# Surface energy and mean nearest-neighbour distance of films that contain germanium

The table below lists the surface energy and mean nearest-neighbour distance of 12 films that contain germanium, all calculated with PET-OMat-S in UPET 0.3.1.

```
crystal          crystal structure    film  surface energy (J/m²)  mean nearest-neighbour distance (Å)
YTiGe(100)                  P4/nmm  10.0 Å                   1.46                               2.7823
GeC(11-20)                    R-3m   6.5 Å                   1.46                               1.7280
TaGe2(0001)                 P6_222   4.5 Å                   1.47                               2.6301
Ti2NiIrGe2(100)             Pmn2_1   7.7 Å                   1.93                               2.4503
NiIrGe(001)                 P4/nmm   6.1 Å                   1.41                               2.5651
HfGeO4(100)                   Cmmm   6.6 Å                   0.63                               1.8971
MoSiGe(110)                   I4mm   7.0 Å                   1.70                               2.5979
Si2Ge5C3(11-20)                R3m   6.9 Å                   0.65                               2.0230
LaIrGe3(100)                  I4mm   6.7 Å                   0.93                               2.6054
Co2Ge(010)                    Pnma   5.7 Å                   1.76                               2.4174
NbGe2(0001)                 P6_222   4.5 Å                   1.43                               2.6631
NiPdGe2(110)                  Pmm2   7.3 Å                   0.60                               2.4676
```

Ti2NiIrGe2(100) has the highest surface energy here, 1.93 J/m², while NiPdGe2(110) has the lowest surface energy, 0.60 J/m². For these crystals, the surface energy and the mean nearest-neighbour distance seem to vary independently of each other. A similar surface energy does not mean a similar mean nearest-neighbour distance: GeC(11-20) has 1.46 J/m² and TaGe2(0001) has 1.47 J/m², but their mean nearest-neighbour distances are 1.7280 Å and 2.6301 Å.